The table below lists the lattice parameter c, longitudinal speed of sound and Poisson's ratio of 9 crystals of space group R-3m that contain tellurium, which I calculated with PBEsol in Quantum ESPRESSO 7.5.

```
crystal,c (Å),longitudinal speed of sound (km/s),Poisson's ratio
YTlTe2,23.981,3.071,0.249
LiSbTe2,20.748,3.322,0.243
KLaTe2,24.163,3.158,0.258
RbYTe2,25.218,3.291,0.252
LiYTe2,20.810,3.530,0.245
SnPbTe2,22.047,3.381,0.235
CsYTe2,26.289,3.169,0.256
Mg2TeSe,19.683,4.810,0.228
KYTe2,24.292,3.441,0.246
```

In general, a higher Poisson's ratio goes with a lower longitudinal speed of sound in this set, with some exceptions. An example against the trend: LiYTe2 has a higher Poisson's ratio than SnPbTe2, 0.245 compared with 0.235, and still a higher longitudinal speed of sound, 3.530 km/s compared with 3.381 km/s. CsYTe2 and YTlTe2 do not follow the tendency either. With 0.256 against 0.249, CsYTe2 has the higher Poisson's ratio, but its longitudinal speed of sound is higher, at 3.169 km/s compared with 3.071 km/s for YTlTe2. Along the series KYTe2 3.441 km/s, RbYTe2 3.291 km/s, CsYTe2 3.169 km/s, only one element changes, moving down its group, and the longitudinal speed of sound falls at every step. Mg2TeSe has the highest longitudinal speed of sound in the table, at 4.810 km/s, and YTlTe2 the lowest longitudinal speed of sound, at 3.071 km/s.